For 8 crystals that contain bismuth the table gives density and formation energy. The numbers were calculated with vdW-DF-cx, run in SIESTA 5.4.2. Mean atomic mass is read off the composition, so it is not a result of the runs.

| crystal | structure | mean atomic mass (u) | density (g/cm³) | formation energy (eV/atom) |
|---|---|---|---|---|
| GaInBiBr | P6_3mc | 118.36 | 5.79 | −0.2781 |
| ZnCdBi4 | F222 | 168.95 | 8.65 | 0.1811 |
| GeBiSbSe4 | I-4m2 | 102.75 | 6.26 | −0.2114 |
| LiBiSe2 | R-3m | 93.47 | 6.44 | −0.7979 |
| AgBiSe2 | R-3m | 118.70 | 8.01 | −0.2712 |
| BiSbTe | P3m1 | 152.78 | 7.57 | −0.0970 |
| GeBiSbS4 | I-4m2 | 75.94 | 5.25 | −0.3489 |
| GeBiSbTe4 | I-4m2 | 130.54 | 6.64 | −0.0221 |

As the density goes up, the mean atomic mass mostly goes up with it. LiBiSe2 breaks this: its density is higher than that of GaInBiBr, 6.44 g/cm³ against 5.79 g/cm³, yet its mean atomic mass is lower, 93.47 u against 118.36 u. Compared with LiBiSe2, GaInBiBr has heavier atoms but a lower density. Each atom in GaInBiBr takes up 33.96 Å³, against 24.10 Å³ in LiBiSe2. With density equal to mean atomic mass over volume per atom, the larger volume explains the result.